**Calculated density, mean nearest-neighbour distance and band gap for crystals of two elements**

For 7 crystals of two elements I calculated the density, mean nearest-neighbour distance and band gap with r2SCAN+D4, using the unnamed code. The results are in the table below. The mean atomic mass is not a calculated result. It follows from the formula.

```
crystal    structure  density (g/cm³)  mean atomic mass (u)  mean nearest-neighbour distance (Å)  band gap (eV)
InTe             R3m              5.5                   121                               2.8165           0.78
Mg3As2         Pn-3m              3.2                    45                               2.6595           1.28
ZnS      zinc blende              4.2                    49                               2.3253           2.75
LaSb       rock salt              6.2                   130                               3.2710           0.00
Cu2O           Pn-3m              6.3                    48                               1.8320           0.82
GaN        rock salt              7.5                    42                               2.1011           1.24
HgF2        fluorite              9.3                    80                               2.3966           1.50
```

The largest mean nearest-neighbour distance in the table belongs to LaSb (3.2710 Å), the smallest to Cu2O (1.8320 Å). I see a general tendency for a higher mean atomic mass to go with a larger mean nearest-neighbour distance. One case against the trend: for ZnS the mean atomic mass is 49 u and the mean nearest-neighbour distance is 2.3253 Å, for Mg3As2 the mean atomic mass is 45 u and the mean nearest-neighbour distance is 2.6595 Å. The higher mean atomic mass here comes with the smaller mean nearest-neighbour distance.